We calculated the Poisson's ratio and volume per atom of 13 crystals that contain carbon. The method was PET-OMat-S, and the program was UPET.

| crystal | Poisson's ratio | volume per atom (Å³) |
|---|---|---|
| RuBC (P6_3mc) | 0.3816 | 8.51 |
| Co3C (R-3c) | 0.3357 | 9.64 |
| NbGaC2 (P6_3mc) | 0.3325 | 13.65 |
| Cu2C (antifluorite) | 0.3142 | 10.25 |
| In2TeC (R3m) | 0.3142 | 25.62 |
| Sn5C3 (Cm) | 0.2887 | 20.89 |
| ZrNb3C2N2 (P3m1) | 0.2860 | 11.45 |
| Nb5C6 (P6_3/mcm) | 0.2758 | 12.19 |
| TiTa4NbC4 (C2/m) | 0.2695 | 12.75 |
| Ta2NbC3 (C2/m) | 0.2614 | 11.30 |
| TiAlCN (P4/mmm) | 0.2526 | 9.60 |
| Zr3Hf3C2N4 (Pm) | 0.2379 | 12.21 |
| HfWCN (P3m1) | 0.2333 | 11.30 |

The data give no sign of a systematic connection between Poisson's ratio and volume per atom.